Computed defect formation energy and maximum shift of a host atom for point defects in crystals that contain titanium

The defect formation energy and maximum shift of a host atom in this table came from PET-OMAD-S calculations run in UPET 0.3.1, one for each of the 16 point defects in crystals that contain titanium.

```
crystal     crystal structure                                                                      defect  defect formation energy (eV)  max. shift of a host atom (Å)
Ti2CN                    Pmmn                                           C-on-N antisite, cell of 32 atoms                          2.10                           0.02
TiMoN2                   Pmm2                         N vacancy (next to 4 Mo and 2 Ti), cell of 31 atoms                          3.05                           0.02
HfTi2N3                I4/mmm                         N vacancy (next to 4 Hf and 2 Ti), cell of 29 atoms                          3.41                           0.03
Hf2Ti3N5               I4/mmm                         N vacancy (next to 5 Hf and 1 Ti), cell of 49 atoms                          3.43                           0.05
Ti5Ir6Mo                   Pm                                            H interstitial, cell of 25 atoms                         -0.30                           0.07
HfTi2NbN4                C2/m                   N vacancy (next to 2 Hf, 1 Nb and 3 Ti), cell of 31 atoms                          2.76                           0.09
Ti3AlC                  Pm-3m                                          C-on-Al antisite, cell of 35 atoms                          2.53                           0.09
TiTa3                   Fm-3m                                            H interstitial, cell of 33 atoms                         -0.53                           0.09
TiTaCN                    R3m                                                Ti vacancy, cell of 27 atoms                          4.47                           0.11
ZrTiH2                   Pmmm                                            C interstitial, cell of 33 atoms                         -0.61                           0.12
Ti                        hcp                                            B interstitial, cell of 37 atoms                         -0.02                           0.12
TiNbRu2               Heusler                                         Ru-on-Ti antisite, cell of 32 atoms                          1.58                           0.12
TiTa2Nb2N5             I4/mmm                                                Ta vacancy, cell of 49 atoms                         -0.29                           0.12
Ti3WSi4                  Pmm2                                                 W vacancy, cell of 31 atoms                          1.68                           0.14
HfTiSi4                  Amm2                                         Si-on-Hf antisite, cell of 30 atoms                          3.76                           0.17
Ti2SnC               P6_3/mmc  C interstitial, +1.6% biaxial strain in the (0001) plane, cell of 33 atoms                          2.23                           0.65
```

Knowing the defect formation energy of a crystal in this set told us little about its maximum shift of a host atom. Each defect was neutral, and its energy counted atoms as exchanged with the pure elements.